Below are elastic constant C44, minimum optical phonon frequency, Poisson's ratio and volume per atom of 9 crystals of space group I-4m2 that contain nitrogen. All values come from MACE-MPA-0 calculations run in MACE.

| crystal | C44 (GPa) | min. optical phonon at Γ (cm⁻¹) | Poisson's ratio | volume per atom (Å³) |
|---|---|---|---|---|
| Sc5Al2N7 | 66 | 88.88 | 0.36 | 13.363 |
| Ta2Mo2CN | 72 | 82.07 | 0.35 | 12.695 |
| Ti2Mo2CN | 88 | 100.31 | 0.28 | 13.065 |
| GaB2PN2 | 122 | 170.76 | 0.27 | 9.581 |
| YScIn2N4 | 108 | 122.48 | 0.27 | 13.108 |
| AlB2PN2 | 111 | 221.79 | 0.26 | 9.304 |
| MnMoN | 80 | 124.81 | 0.25 | 11.294 |
| VMnN | 68 | 118.11 | 0.18 | 9.880 |
| TiMnN | 88 | 140.53 | 0.17 | 11.388 |

In most cases a higher minimum optical phonon frequency comes with a higher elastic constant C44. MnMoN and Ti2Mo2CN run against this: MnMoN has the higher minimum optical phonon frequency (124.81 cm⁻¹ against 100.31 cm⁻¹), yet its elastic constant C44 is lower, 80 GPa against 88 GPa. YScIn2N4 and MnMoN have nearly the same minimum optical phonon frequency (122.48 cm⁻¹ and 124.81 cm⁻¹), but their elastic constant C44 differs clearly: 108 GPa against 80 GPa.